This table holds calculated minimum optical phonon frequency, maximum zone-centre phonon frequency without LO shift and volume per atom for 9 crystals of space group P-6 that contain nitrogen. The method is MACE-MPA-0, and the program is MACE.

```
crystal   min. optical phonon at Γ (cm⁻¹)  max. phonon at Γ, no LO shift (cm⁻¹)  volume per atom (Å³)
Hf3Si3N8                          -151.27                                 787.7                  13.4
Zr3Si3N8                          -211.93                                 766.7                  13.5
Ti3Si3N8                          -158.87                                 733.1                  12.1
Hf3Ge3N8                          -114.62                                 680.3                  14.8
TaAlN2                            -120.98                                 603.1                  10.7
TiTaWN3                             80.18                                 572.7                  10.7
Ta2RuN3                            -74.16                                 553.0                  11.0
Ta2WN3                              34.84                                 454.5                  10.8
VRuN2                              -94.46                                 447.5                   9.8
```

Volume per atom ranges from 9.8 Å³ for VRuN2 to 14.8 Å³ for Hf3Ge3N8. By and large, the crystals with the higher maximum zone-centre phonon frequency without LO shift are also those with the larger volume per atom. Hf3Si3N8 and Hf3Ge3N8 break the pattern. The maximum zone-centre phonon frequency without LO shift of Hf3Si3N8 is higher (787.7 cm⁻¹ against 680.3 cm⁻¹), but its volume per atom is smaller (13.4 Å³ against 14.8 Å³). Averaged over the 4 crystals that contain tantalum, the volume per atom is 10.8 Å³. Over the remaining crystals it is 12.7 Å³. One element changes down a group, yet the volume per atom rises at some steps and falls at others (Ti3Si3N8 12.1 Å³, Zr3Si3N8 13.5 Å³, Hf3Si3N8 13.4 Å³).

Negative frequencies in the table denote imaginary modes, so the structure is not stable in this form.